The table lists 8 crystals that contain fluorine. For each, it gives the elastic constant C44 and longitudinal speed of sound. All values were calculated with PET-MAD-S 1.6 in UPET 0.3.1.

| crystal | C44 (GPa) | longitudinal speed of sound (km/s) |
|---|---|---|
| CsSnF3 (cubic perovskite) | 12.64 | 3.94 |
| Cs2SeBrF6 (Fm-3m) | 1.92 | 2.37 |
| ZnTlF3 (cubic perovskite) | 33.15 | 4.00 |
| BaYSe2F (P4/mmm) | 18.49 | 4.54 |
| Ca3PF3 (Pm-3m) | 30.43 | 6.36 |
| CsMgF3 (cubic perovskite) | 54.17 | 5.20 |
| CsRbHfF6 (P3m1) | 14.48 | 2.96 |
| CsRbZrF6 (P3m1) | 14.32 | 3.28 |

The elastic constant C44 tends to follow the longitudinal speed of sound. Crystals whose longitudinal speed of sound is higher mostly have an elastic constant C44 that is higher. Not every pair fits. CsSnF3 has the higher longitudinal speed of sound, 3.94 km/s compared with 2.96 km/s for CsRbHfF6. Its elastic constant C44, 12.64 GPa, is lower than the 14.48 GPa of CsRbHfF6. Among these crystals, CsMgF3 has the highest elastic constant C44. Cs2SeBrF6 has the lowest one.